# Band gap and formation energy in crystals of space group Pm

I calculated the band gap and formation energy of 9 crystals of space group Pm with rVV10, using VASP 6.6.1, and the table lists the results. Of the quantities listed, only the mean atomic mass is not a calculated value, because it is given by the formula.

```
crystal       band gap (eV)  mean atomic mass (u)  formation energy (eV/atom)
PtMoSeS3              0.000                    78                     -0.4317
Si6GeSn2PbC6          0.000                    47                      0.3120
ZnSnTeSe              0.000                    98                     -0.3357
Ga2Bi2Te3S3           0.000                   104                     -0.2929
SnPbSeS               0.145                   109                     -0.5714
In2Bi2Te3S3           0.296                   113                     -0.3510
SnPb3Te2Se2           0.314                   144                     -0.4431
Al2Bi2Te3S3           0.405                    95                     -0.4431
Sn4TeSeS2             0.520                    93                     -0.4644
```

I see a general tendency for the formation energy to be lower in crystals whose band gap is larger. Al2Bi2Te3S3 has a larger band gap than SnPbSeS (0.405 eV against 0.145 eV), yet its formation energy is higher: -0.4431 eV/atom against -0.5714 eV/atom.

Averaged over the 6 crystals that contain tellurium, the band gap comes to 0.256 eV, against 0.048 eV for the rest. In the series Al2Bi2Te3S3 0.405 eV, Ga2Bi2Te3S3 0.000 eV, In2Bi2Te3S3 0.296 eV a single element descends its group, and the band gap rises at some steps and falls at others.